**Crystals of the CdI2 type that contain carbon and their calculated c-axis Drude plasma energy, density and lattice parameter c**

The table lists the c-axis Drude plasma energy, density and lattice parameter c of 7 crystals of the CdI2 type that contain carbon. All values were calculated with PBEsol in VASP.

| crystal | c-axis Drude plasma energy (eV) | density (g/cm³) | c (Å) |
|---|---|---|---|
| Sc2C | 1.8 | 3.2 | 5.627 |
| Nb2C | 3.2 | 7.9 | 4.947 |
| V2C | 2.6 | 6.0 | 4.481 |
| Ti2C | 2.5 | 4.6 | 4.876 |
| Ta2C | 3.8 | 15.2 | 4.924 |
| Zr2C | 2.2 | 6.4 | 5.397 |
| Hf2C | 2.7 | 12.7 | 5.269 |

As a rule, a higher density goes with a higher c-axis Drude plasma energy in this table. Zr2C and V2C form an exception. Zr2C has the higher density of the two, with 6.4 g/cm³ against 6.0 g/cm³. Its c-axis Drude plasma energy, however, is lower, with 2.2 eV against 2.6 eV.

Among these crystals, the density is highest for Ta2C (15.2 g/cm³). It is lowest for Sc2C (3.2 g/cm³). In the series Ti2C 4.6 g/cm³, Zr2C 6.4 g/cm³, Hf2C 12.7 g/cm³, one element is replaced by the next one down its group. The density increases with each step.